# Computed elastic constant C11, Young's modulus and density across crystals of two elements

What follows is a table of elastic constant C11, Young's modulus and density for 8 crystals of two elements, computed with SG4 in VASP 6.6.1.

| crystal | C11 (GPa) | Young's modulus (GPa) | density (g/cm³) |
|---|---|---|---|
| HgSe (zinc blende) | 60.5 | 39 | 8.0 |
| HgS (zinc blende) | 70.1 | 43 | 7.6 |
| InSb (zinc blende) | 60.8 | 52 | 5.7 |
| InO (I4/mmm) | 108.3 | 60 | 6.0 |
| InAs (zinc blende) | 78.3 | 67 | 5.6 |
| Mg2C (antifluorite) | 287.2 | 195 | 2.5 |
| TeO3 (R-3c) | 199.9 | 226 | 6.2 |
| Be2C (antifluorite) | 580.5 | 518 | 2.5 |

In general, a higher density goes with a lower Young's modulus in this table. Not every crystal follows the trend. For TeO3 the density is 6.2 g/cm³, higher than the 5.7 g/cm³ of InSb, and still its Young's modulus (226 GPa) is higher than that of InSb (52 GPa).